Calculated with PBE+U in VASP: formation energy and maximum atomic spin moment for 9 crystals that contain magnesium.

```
crystal     structure  formation energy (eV/atom)  max. spin moment of an atom (μB)
MgVTlO4          Pnma                       -2.24                               0.0
Y2MgVO6        P2_1/c                       -3.41                               1.0
Na2MgVF8          I-4                       -3.16                               1.0
Mg3NiGe2O8      P-3m1                       -2.40                               1.8
Mg2Ta2CoO8       C2/c                       -2.98                               2.7
YMgCr3O8           Cm                       -2.59                               3.0
Mg2MnCrF10     P2_1/c                       -3.29                               3.8
Mg3MnFeO5          Cm                       -2.52                               4.6
K3MgMn2F9      P4/mmm                       -3.21                               4.7
```

Between formation energy and maximum atomic spin moment the table shows no evident link. MgVTlO4 has the highest formation energy at -2.24 eV/atom. Y2MgVO6 has the lowest formation energy at -3.41 eV/atom. Mean formation energy: -2.69 eV/atom for the 6 crystals that contain oxygen, -3.22 eV/atom for the others.